**Lattice parameter c, Poisson's ratio and transverse speed of sound calculated for crystals of space group I-42d that contain selenium**

Calculations with PET-OMAD-S, run in UPET 0.3.1, gave the lattice parameter c, Poisson's ratio and transverse speed of sound of 10 crystals of space group I-42d that contain selenium, which are listed in the table.

```
crystal,c (Å),Poisson's ratio,transverse speed of sound (km/s)
AlAgSe2,11.04,0.39,1.66
GaAgSe2,11.11,0.38,1.64
Mg2TeSe,12.36,0.37,1.70
TlAgSe2,12.16,0.37,1.43
TlCuSe2,11.76,0.35,1.60
InCuSe2,11.61,0.35,1.86
AlCuSe2,11.02,0.33,2.35
LiTlSe2,12.01,0.32,1.45
GaCuSe2,11.07,0.32,2.21
SiSe2,9.22,0.21,1.92
```

Of the crystals in the table, AlCuSe2 had the highest transverse speed of sound, at 2.35 km/s, and TlAgSe2 the lowest transverse speed of sound, at 1.43 km/s. On the whole, the transverse speed of sound was lower where the lattice parameter c was larger, although the tendency was not strict. The tendency did not hold for Mg2TeSe and TlCuSe2. Although the lattice parameter c of Mg2TeSe was larger (12.36 Å, compared with 11.76 Å), its transverse speed of sound came out higher (1.70 km/s, compared with 1.60 km/s). Along the series AlCuSe2 2.35 km/s, GaCuSe2 2.21 km/s, InCuSe2 1.86 km/s, TlCuSe2 1.60 km/s, in which one element moved down its group while the rest stayed the same, every step lowered the transverse speed of sound. With a lattice parameter c of 11.04 Å for AlAgSe2 and 11.07 Å for GaCuSe2, the two crystals were close in lattice parameter c, yet their transverse speed of sound came out clearly apart, at 1.66 km/s and 2.21 km/s. The 3 crystals that contain thallium had a mean transverse speed of sound of 1.49 km/s, against 1.91 km/s for the remaining crystals.